# Crystals of space group Ibam: mean nearest-neighbour distance, lattice parameter c and band gap

The mean nearest-neighbour distance, lattice parameter c and band gap in this table came from PBE+D3(BJ) calculations run in GPAW 26.7.0, one for each of the 11 crystals of space group Ibam.

| crystal | mean nearest-neighbour distance (Å) | c (Å) | band gap (eV) |
|---|---|---|---|
| SiTe2 | 2.54 | 6.339 | 0.0 |
| SnSe2 | 2.57 | 6.637 | 1.0 |
| SiSe2 | 2.30 | 5.840 | 1.4 |
| GeS2 | 2.25 | 5.876 | 1.6 |
| SiS2 | 2.15 | 5.532 | 2.6 |
| CdCl2 | 2.52 | 6.795 | 3.1 |
| ZnCl2 | 2.30 | 6.085 | 4.1 |
| MgCl2 | 2.37 | 6.480 | 5.0 |
| BeBr2 | 2.19 | 5.517 | 5.3 |
| BeCl2 | 2.03 | 5.208 | 6.5 |
| BeF2 | 1.59 | 4.432 | 8.3 |

Looking down the lattice parameter c column, CdCl2 came out on top with 6.795 Å, while BeF2 was at the other end with 4.432 Å. There was a rough trend: a larger mean nearest-neighbour distance tended to come with a larger lattice parameter c. SiTe2 and CdCl2 were among the cases that broke the trend. With 2.54 Å, SiTe2 had a mean nearest-neighbour distance that was larger than the 2.52 Å of CdCl2, and still its lattice parameter c of 6.339 Å was smaller than the 6.795 Å of CdCl2. Swapping one element for the next one down its group, as in SiS2 5.532 Å, SiSe2 5.840 Å, SiTe2 6.339 Å, raised the lattice parameter c at each step.